# Calculated values: density of states near the Fermi level and net spin moment per atom of crystals that contain oxygen

Below are 11 crystals that contain oxygen with their density of states near the Fermi level and net spin moment per atom. The values come from calculations with vdW-DF-C09, run in SIESTA. Before these calculations, all crystal structures had been relaxed with PBEsol. The mean atomic mass needs no calculation. The formula alone fixes it.

| crystal | mean atomic mass (u) | DOS within 0.2 eV of the Fermi level (states/eV per atom) | net moment per atom (μB) |
|---|---|---|---|
| Fe2O3 (R-3c) | 31.94 | 0.80 | 0.4 |
| SrCaRu2O6 (I-42m) | 42.58 | 0.73 | 0.2 |
| MgCdCu2O4 (R3m) | 40.98 | 0.71 | 0.0 |
| FeRuAs2O6 (R3m) | 40.28 | 0.63 | 0.5 |
| FeRuBi2O6 (R3) | 67.09 | 0.63 | 0.4 |
| FeRuSb2O6 (R3) | 49.64 | 0.62 | 0.4 |
| BiFeO3 (R3m) | 62.56 | 0.55 | 0.6 |
| RbKMn2O3 (R-3m) | 40.35 | 0.54 | 1.1 |
| ScFeO3 (R3m) | 29.76 | 0.52 | 0.5 |
| NaLaTaFeO6 (F-43m) | 49.47 | 0.29 | 0.4 |
| MnBiO3 (R3c) | 62.38 | 0.14 | 0.8 |

Crystals with a larger net spin moment per atom mostly have a lower density of states near the Fermi level. An exception is FeRuAs2O6. It has a larger net spin moment per atom than NaLaTaFeO6 (0.5 μB and 0.4 μB), yet a higher density of states near the Fermi level (0.63 states/eV per atom and 0.29 states/eV per atom).